### Degrees of spin polarisation near the Fermi level across crystals of space group P6_3/mmc

The table below covers 10 crystals of space group P6_3/mmc. The degrees of spin polarisation near the Fermi level in it were calculated with PBE, using FLEUR MaX-R8.1. Keep in mind that the mean atomic mass comes from the formula, not from the calculations.

| crystal | mean atomic mass (u) | degree of spin polarisation (%) |
|---|---|---|
| Mn3Sn | 71 | 1 |
| Fe3Sn | 72 | 1 |
| Ni3Pd | 71 | 83 |
| InCoO3 | 44 | 81 |
| MnCoGe | 62 | 9 |
| ErS | 100 | 97 |
| Co2Pd | 75 | 78 |
| FeGe | 64 | 58 |
| Co3Mo | 68 | 6 |
| Ni2Pd | 75 | 78 |

Compare Fe3Sn and Ni3Pd. Their mean atomic mass is nearly the same, 72 u and 71 u, but their degree of spin polarisation near the Fermi level differs clearly, 1 % against 83 %. So here the degree of spin polarisation near the Fermi level doesn't follow the mean atomic mass in any obvious way. Take the 3 crystals that contain palladium. Their mean degree of spin polarisation near the Fermi level is 80 %. For the remaining crystals it's 36 %.